Table of volume per atom and maximum zone-centre phonon frequency without LO shift for crystals of three elements

Below are the volume per atom and maximum zone-centre phonon frequency without LO shift of 11 crystals of three elements. They were calculated, not measured. The method was MACE-MPA-0, and the program was MACE.

| crystal | structure | volume per atom (Å³) | max. phonon at Γ, no LO shift (cm⁻¹) |
|---|---|---|---|
| Si3Ge2O10 | Imm2 | 23.1 | 1083.82 |
| Ca2MgS3 | Immm | 21.5 | 258.63 |
| Mg2Sc6O | Fm-3m | 21.1 | 331.47 |
| Au3Pd3Sb2 | R-3m | 18.7 | 156.93 |
| NiCuSn2 | P3m1 | 18.4 | 220.74 |
| LiAg3O2 | Pn-3m | 15.0 | 311.17 |
| Ni3PdSi8 | Cmmm | 14.3 | 316.52 |
| MnNi2Pt | C2/m | 12.9 | 240.51 |
| NbNi2Si2 | I4/mmm | 12.9 | 517.09 |
| Ga3InN4 | I4/mmm | 10.6 | 567.54 |
| Ta5V5N12 | P321 | 10.3 | 609.29 |

A crystal's volume per atom gives no clear hint of its maximum zone-centre phonon frequency without LO shift in this set.